For 11 point defects in crystals that contain aluminium, the maximum gap near the Fermi level and substitution energy were calculated with PBE using Quantum ESPRESSO, and the values are given below.

```
crystal        crystal structure                      defect  max. gap near the Fermi level (eV)  substitution energy (eV)
AlTlF4                    I4/mcm  Ge-doped, cell of 24 atoms                                 2.5                     6.497
Li2Al3AgO6                  C2/m  Zn-doped, cell of 36 atoms                                 2.3                     4.908
Sc2AlInN4                   C2/m  Zn-doped, cell of 32 atoms                                 1.7                     3.440
AlGaIn4P6                     Pm   C-doped, cell of 24 atoms                                 0.6                     3.305
Al3GaSb2P2                 P-4m2  Sn-doped, cell of 32 atoms                                 0.6                     2.056
Al2GaInP4                     Pm  Hg-doped, cell of 32 atoms                                 1.1                     1.485
Al4GaSbAs4                   R3m  Ge-doped, cell of 30 atoms                                 0.3                     1.447
LuAl2GaO6                     R3  Si-doped, cell of 40 atoms                                 3.5                     1.059
Na2AlInSi4O12                 C2  Li-doped, cell of 40 atoms                                 4.3                    −0.164
GaAlN2                     P-4m2   O-doped, cell of 32 atoms                                 2.3                    −0.722
MgAlGaO4                     R3m  Hf-doped, cell of 28 atoms                                 1.6                    −1.654
```

The substitution energy ranges from −1.654 eV for Hf-doped MgAlGaO4 to 6.497 eV for Ge-doped AlTlF4. The maximum gap near the Fermi level does not follow the substitution energy in any clear way here. The mean substitution energy is 0.997 eV for the 7 crystals that contain gallium and 3.670 eV for all others. The defect energies are calculated for neutral defects, with atoms exchanged with the pure elements.